Point defects in crystals that contain carbon: maximum gap near the Fermi level, change in volume per atom and distance to the site's neighbours

In the unnamed code, with r2SCAN, the maximum gap near the Fermi level, change in volume per atom and distance to the site's neighbours were calculated for 8 point defects in crystals that contain carbon, and the table reports the results.

| crystal | crystal structure | defect | max. gap near the Fermi level (eV) | change in volume (%) | mean distance to neighbours (Å) |
|---|---|---|---|---|---|
| C | diamond | 6.25% N | 2.60 | 1.27 | 1.61 |
| CaCO3 | R-3c | F-doped, cell of 40 atoms | 4.52 | 0.32 | 1.53 |
| SnC | P6_3mc | B-doped, cell of 36 atoms | 0.80 | 0.81 | 2.21 |
| LaCO | C2/m | Ti-doped, cell of 24 atoms | 2.57 | -6.73 | 1.98 |
| Si4GeC5 | R3m | Sb-doped, cell of 40 atoms | 1.89 | 2.31 | 2.07 |
| AgCSN | Pnnm | Te-doped, cell of 32 atoms | 2.54 | 3.92 | 2.03 |
| Si5SnC6 | P3m1 | B-doped, cell of 48 atoms | 1.26 | 0.89 | 1.96 |
| Mg2C | antifluorite | 2.5% Se | 0.92 | 1.96 | 2.37 |

Among these crystals, F-doped CaCO3 has the largest maximum gap near the Fermi level, at 4.52 eV, while B-doped SnC has the smallest, at 0.80 eV. Crystals with a larger maximum gap near the Fermi level mostly have a smaller distance to the site's neighbours. An exception is Te-doped AgCSN against B-doped Si5SnC6: Te-doped AgCSN has the larger maximum gap near the Fermi level of the two (2.54 eV against 1.26 eV), yet its distance to the site's neighbours of 2.03 Å is larger than that of B-doped Si5SnC6 (1.96 Å).